### Calculated change in volume per atom and gap between filled and empty levels for carbon-doped crystals that contain germanium

The table below gives the change in volume per atom and gap between filled and empty levels of 11 carbon-doped crystals that contain germanium, as calculated with PBE in VASP 6.6.1.

<table>
<tr><th>crystal</th><th>crystal structure</th><th>defect</th><th>change in volume (%)</th><th>gap between filled and empty levels (eV)</th></tr>
<tr><td>Zr3Ge3N8</td><td>R3</td><td>C-doped, cell of 28 atoms</td><td>1.6</td><td>0.7</td></tr>
<tr><td>Si5GeN8</td><td>Cc</td><td>C-doped, cell of 28 atoms</td><td>1.2</td><td>0.7</td></tr>
<tr><td>Si2GeN4</td><td>Cc</td><td>C-doped, cell of 28 atoms</td><td>1.2</td><td>0.9</td></tr>
<tr><td>Si3Ge3N8</td><td>Pm</td><td>C-doped, cell of 28 atoms</td><td>1.2</td><td>0.5</td></tr>
<tr><td>Ge3N4</td><td>P6_3/m</td><td>C-doped, cell of 28 atoms</td><td>1.1</td><td>0.6</td></tr>
<tr><td>Ge2SiN4</td><td>I-42d</td><td>C-doped, cell of 28 atoms</td><td>1.1</td><td>0.9</td></tr>
<tr><td>SiGe</td><td>zinc blende</td><td>C-doped, cell of 32 atoms</td><td>-3.3</td><td>0.3</td></tr>
<tr><td>Si5Ge</td><td>P3m1</td><td>C-doped, cell of 36 atoms</td><td>-3.7</td><td>0.5</td></tr>
<tr><td>Si13Ge3</td><td>R3m</td><td>C-doped, cell of 32 atoms</td><td>-3.9</td><td>0.1</td></tr>
<tr><td>Ge</td><td>diamond</td><td>C-doped, cell of 32 atoms</td><td>-3.9</td><td>0.0</td></tr>
<tr><td>Si7Ge3</td><td>Imm2</td><td>C-doped, cell of 30 atoms</td><td>-4.6</td><td>0.5</td></tr>
</table>

For the 6 crystals that contain nitrogen, the mean gap between filled and empty levels is 0.7 eV. For the remaining ones, it is 0.3 eV. A tendency can be seen for the change in volume per atom to be larger where the gap between filled and empty levels is larger. An exception is seen with C-doped Ge2SiN4 and C-doped Si3Ge3N8: C-doped Ge2SiN4 has the larger gap between filled and empty levels (0.9 eV against 0.5 eV), yet its change in volume per atom (1.1 %) is smaller than that of C-doped Si3Ge3N8 (1.2 %).